Calculated ionisation energy and band gap of films with (100) faces

For 9 films with (100) faces, the ionisation energy and band gap were calculated with LDA using GPAW, and the results are collected in the following table. Prior to the calculations reported here, each structure was relaxed with PBEsol.

| crystal | crystal structure | film | ionisation energy (eV) | band gap (eV) |
|---|---|---|---|---|
| SnSiO4(100) | Pmn2_1 | 7.4 Å | 6.552 | 0.3 |
| CuAgS(100) | Cmcm | 3.9 Å | 5.628 | 2.4 |
| Zn3Se2S(100) | Cmc2_1 | 5.9 Å | 6.292 | 2.4 |
| ZrO2(100) | P4_2/nmc | 3.6 Å | 6.474 | 3.5 |
| Al2GaP2N(100) | Imm2 | 5.4 Å | 5.283 | 0.2 |
| MgF2(100) | rutile | 11.6 Å | 9.828 | 6.3 |
| LiGaO2(100) | Pna2_1 | 8.1 Å | 6.070 | 1.9 |
| SiO2(100) | rutile | 18.9 Å | 8.794 | 4.6 |
| TiO2(100) | C2/m | 11.7 Å | 7.844 | 2.8 |

Of all the entries, MgF2(100) reaches the highest ionisation energy and Al2GaP2N(100) the lowest ionisation energy, at 9.828 eV and 5.283 eV respectively. A tendency can be seen for the ionisation energy to be higher in crystals whose band gap is larger. Compared with SnSiO4(100), CuAgS(100) has the larger band gap (2.4 eV against 0.3 eV). Even so, its ionisation energy is lower: 5.628 eV against 6.552 eV.